## Mean nearest-neighbour distance and density for a set of crystals of space group R3

Calculations with LDA, carried out in Quantum ESPRESSO, provide the mean nearest-neighbour distance and density of the 7 crystals of space group R3 listed in the table below. It should be kept in mind that the mean atomic mass follows from the formula and is therefore not an outcome of the calculations.

```
crystal,mean nearest-neighbour distance (Å),mean atomic mass (u),density (g/cm³)
HfTiPt2O6,2.018,71.25,10.426
Li2NbOsSe6,2.457,77.08,6.712
Li2NbOsO6,1.934,39.30,6.526
Li2TaNbO6,1.919,38.37,6.279
Li2NbOsS6,2.334,48.94,4.871
KHgAs3O6,1.869,50.95,4.600
Mg2TiSiO6,1.841,22.06,3.973
```

Crystals with a larger mean nearest-neighbour distance tend to have a higher density as well, although the relation is not strict. The tendency does not hold for Li2NbOsS6 and Li2NbOsO6. The mean nearest-neighbour distance is 2.334 Å for Li2NbOsS6 and 1.934 Å for Li2NbOsO6, but the density of Li2NbOsS6, 4.871 g/cm³, is lower than the 6.526 g/cm³ of Li2NbOsO6. Replacing one element by the next member of its group, as in Li2NbOsO6 1.934 Å, Li2NbOsS6 2.334 Å, Li2NbOsSe6 2.457 Å, raises the mean nearest-neighbour distance at each step.